**Calculated electron affinity, surface energy, ionisation energy and band gap of films that contain oxygen**

In this round I calculated electron affinity, surface energy, ionisation energy and band gap for 11 films that contain oxygen using the unnamed plane-wave code with r2SCAN, and I list the values here.

| crystal | crystal structure | film | electron affinity (eV) | surface energy (J/m²) | ionisation energy (eV) | band gap (eV) |
|---|---|---|---|---|---|---|
| Si2N2O(110) | Cmc2_1 | 18.8 Å | 2.6 | 2.03 | 6.9 | 4.4 |
| LaYO3(10-10) | R32 | 5.2 Å | 1.5 | 1.19 | 4.2 | 2.7 |
| TaInO4(010) | P2/c | 11.6 Å | 3.6 | 0.97 | 7.3 | 3.7 |
| SiGeO4(010) | P2_1/c | 4.4 Å | 5.1 | 1.18 | 9.1 | 4.0 |
| LiNbO2(11-20) | P6_3/mmc | 7.2 Å | 2.5 | 2.41 | 3.0 | 0.5 |
| TaVO5(100) | Pmn2_1 | 7.5 Å | 4.8 | 0.52 | 7.2 | 2.3 |
| LuTaO4(010) | Pc | 15.1 Å | 3.5 | 1.09 | 7.6 | 4.2 |
| TiO2(100) | C2/m | 17.3 Å | 4.6 | 0.92 | 7.8 | 3.2 |
| In2O3(11-20) | R-3c | 8.3 Å | 5.7 | 1.50 | 6.8 | 1.1 |
| GaInO3(001) | C2/m | 11.8 Å | 5.7 | 1.58 | 6.8 | 1.1 |
| ZnCdO2(11-20) | P3m1 | 13.5 Å | 4.8 | 0.79 | 5.7 | 0.9 |

The band gap ranges from 0.5 eV for LiNbO2(11-20) to 4.4 eV for Si2N2O(110). Broadly, a crystal with a larger band gap also has a higher ionisation energy in these results. The trend does not hold for Si2N2O(110) and TiO2(100). Although the band gap of Si2N2O(110) is larger (4.4 eV compared with 3.2 eV), its ionisation energy of 6.9 eV is lower than the 7.8 eV of TiO2(100).